For 6 point defects in crystals that contain thorium, the maximum shift of a host atom and defect formation energy were calculated with SevenNet-0 using SevenNet 0.13.0, and the results are given below.

| crystal | crystal structure | defect | max. shift of a host atom (Å) | defect formation energy (eV) |
|---|---|---|---|---|
| Th2SbN2 | I4/mmm | Th interstitial, −2% biaxial strain in the (001) plane, cell of 26 atoms | 0.8 | 2.23 |
| ThRu2B2 | Fddd | B vacancy, cell of 29 atoms | 0.4 | 1.26 |
| ThGaRh | P-62m | Th-on-Rh antisite (next to 6 Ga and 3 Th), cell of 27 atoms | 0.3 | 3.13 |
| ThGeSe | I4/mmm | H interstitial, cell of 31 atoms | 0.1 | -0.02 |
| ThSO | P4/nmm | Cu interstitial, cell of 25 atoms | 0.1 | 1.02 |
| ThCr2Si2 | I4/mmm | Th interstitial, cell of 26 atoms | 1.0 | 6.02 |

As a tendency, the defect formation energy grows with the maximum shift of a host atom across these crystals. The Th interstitial in Th2SbN2 has a larger maximum shift of a host atom than the Th-on-Rh antisite in ThGaRh (0.8 Å against 0.3 Å), yet its defect formation energy is lower: 2.23 eV against 3.13 eV.

The energies listed are for neutral defects, where atoms are exchanged with the pure elements.